## Transverse speed of sound, elastic constant C33, Young's modulus and density of crystals of space group R-3m that contain boron

I ran PET-OMAD-S calculations in UPET 0.3.1 for 13 crystals of space group R-3m that contain boron. The table gives the resulting transverse speed of sound, elastic constant C33, Young's modulus and density for each of them.

| crystal | transverse speed of sound (km/s) | C33 (GPa) | Young's modulus (GPa) | density (g/cm³) |
|---|---|---|---|---|
| Sr2BIN2 | 1.684 | 69.59 | 32.5 | 4.16 |
| Sr2BN2Cl | 2.103 | 74.01 | 41.2 | 3.42 |
| HfTiB2 | 3.082 | 201.47 | 199.8 | 8.21 |
| Ge2B13 | 5.097 | 283.29 | 218.0 | 3.39 |
| Si2B13 | 6.128 | 273.12 | 224.2 | 2.42 |
| B6Bi | 4.295 | 313.64 | 272.3 | 6.14 |
| B6Sb | 5.354 | 307.48 | 295.5 | 4.34 |
| Hf2BC | 3.170 | 316.26 | 303.9 | 12.14 |
| TaWB2 | 3.202 | 403.74 | 366.1 | 14.10 |
| TiB12C2 | 7.417 | 486.02 | 383.4 | 2.92 |
| AlB12C2 | 8.216 | 529.32 | 404.9 | 2.61 |
| GaB12C2 | 7.560 | 524.70 | 416.0 | 3.17 |
| ZnB12C2 | 7.798 | 649.71 | 434.3 | 3.15 |

I see a tendency for transverse speed of sound and density to move in opposite directions, with some exceptions. Among the exceptions I count TaWB2 and Sr2BIN2. Here the crystal with the higher transverse speed of sound, TaWB2 (3.202 km/s against 1.684 km/s), has the higher density (14.10 g/cm³ against 4.16 g/cm³). Another pair that breaks the pattern is B6Bi and Sr2BN2Cl. Of the two, B6Bi has the higher transverse speed of sound (4.295 km/s against 2.103 km/s), but its density of 6.14 g/cm³ is higher than the 3.42 g/cm³ found for Sr2BN2Cl.